# Volume per atom and density computed for a set of crystals that contain copper

We calculated volume per atom and density for 6 crystals that contain copper. All values come from PBEsol+SOC calculations carried out in VASP 6.6.1.

| crystal | volume per atom (Å³) | density (g/cm³) |
|---|---|---|
| CuIr (WC type) | 13.1 | 16.2 |
| CuPt (WC type) | 13.4 | 16.0 |
| CuRu (WC type) | 12.6 | 10.8 |
| CuAg3 (Cu3Au type) | 15.4 | 10.5 |
| CoCuAgSn (Pmmm) | 14.5 | 10.0 |
| Cu2C (antifluorite) | 9.9 | 7.8 |

Sorting the crystals by density does not bring any clear order into their volumes per atom. Density is the mean atomic mass divided by the volume per atom. With the mass in u and the volume in Å³, multiplying this ratio by 1.6605 gives the density in g/cm³. In density, the table spans from Cu2C, at 7.8 g/cm³, up to CuIr, at 16.2 g/cm³.